### Change in volume per atom and density of states near the Fermi level of cadmium-doped crystals

Each row of the table is one of 18 cadmium-doped crystals, and the columns give the change in volume per atom and density of states near the Fermi level. All values come from calculations with PBEsol, run in GPAW 26.7.0.

```
crystal     crystal structure                                                              defect  change in volume (%)  DOS within 0.4 eV of the Fermi level (states/eV per atom)
YGa2                   P6/mmm                                          Cd-doped, cell of 24 atoms                 -1.89                                                      0.436
Li11Mg                  P-6m2                                          Cd-doped, cell of 48 atoms                 -1.33                                                      0.439
Li                        hcp                                          Cd-doped, cell of 48 atoms                 -1.32                                                      0.459
Li5Tl2                   R-3m                                          Cd-doped, cell of 28 atoms                 -0.36                                                      0.352
Li3Al2                   R-3m  Cd-doped, +1% biaxial strain in the (0001) plane, cell of 35 atoms                 -0.21                                                      0.210
Li2Si                    R-3m                                          Cd-doped, cell of 24 atoms                 -0.03                                                      0.197
ZrAu2                  I4/mmm                                          Cd-doped, cell of 27 atoms                  0.58                                                      0.553
Ga                       Cmce                                          Cd-doped, cell of 32 atoms                  0.80                                                      0.225
Al3InAs4               I4/mmm                                          Cd-doped, cell of 32 atoms                  0.92                                                      0.422
MgGa3                P6_3/mmc                                          Cd-doped, cell of 24 atoms                  1.01                                                      0.401
Zr3Ga2                 P4/mbm                                          Cd-doped, cell of 30 atoms                  1.06                                                      1.086
TaNbGa6                P4/mmm                                          Cd-doped, cell of 32 atoms                  1.09                                                      0.203
Al2In               CdI2 type                                          Cd-doped, cell of 27 atoms                  1.14                                                      0.406
Al6Ag                     R-3                                          Cd-doped, cell of 28 atoms                  1.16                                                      0.386
ReSi                    P2_13                                          Cd-doped, cell of 32 atoms                  1.19                                                      0.583
AlRh3                P6_3/mmc                                          Cd-doped, cell of 24 atoms                  1.45                                                      1.030
TiPd2MoSi4             P4/mmm                                          Cd-doped, cell of 32 atoms                  1.55                                                      0.457
AlB2                   P6/mmm                                          Cd-doped, cell of 24 atoms                  3.84                                                      0.140
```

- The change in volume per atom ranges from -1.89 % for Cd-doped YGa2 to 3.84 % for Cd-doped AlB2.
- The density of states near the Fermi level does not follow the change in volume per atom in any clear way here.
- If the table is split into the 5 crystals that contain lithium and the rest, the mean change in volume per atom is -0.65 % for the first group and 1.07 % for the second.